Computed density and volume per atom for crystals of space group R3m that contain chlorine

Here we summarize PBE calculations in VASP of the density and volume per atom for 10 crystals of space group R3m that contain chlorine. Note that the mean atomic mass comes from the formula alone, not from the calculations.

| crystal | density (g/cm³) | volume per atom (Å³) | mean atomic mass (u) |
|---|---|---|---|
| H3ClO | 1.272 | 14.2 | 10.9 |
| Si4Cl | 2.414 | 20.3 | 29.6 |
| TaCl3F | 4.720 | 21.6 | 61.3 |
| AgCl | 5.429 | 21.9 | 71.7 |
| WH3Cl4 | 2.787 | 24.5 | 41.1 |
| Zn2Cl | 3.696 | 24.9 | 55.4 |
| BaGaSiCl | 4.384 | 25.6 | 67.6 |
| SnBrCl3 | 3.292 | 30.8 | 61.0 |
| Cl | 1.219 | 48.3 | 35.5 |
| ZrBrCl3 | 1.778 | 51.8 | 55.5 |

There is a tendency for the density and the mean atomic mass to rise together, so a higher density usually comes with a higher mean atomic mass. Compare WH3Cl4 and ZrBrCl3. The density is higher for WH3Cl4 (2.787 g/cm³ against 1.778 g/cm³), but the mean atomic mass of WH3Cl4 is lower (41.1 u against 55.5 u), contrary to the trend.

The atoms of ZrBrCl3 are heavier, yet it is the less dense of the two. The reason is that they take up more room: 51.8 Å³ per atom against 24.5 Å³ for WH3Cl4. In this table, AgCl has the highest density, at 5.429 g/cm³, and Cl the lowest, at 1.219 g/cm³.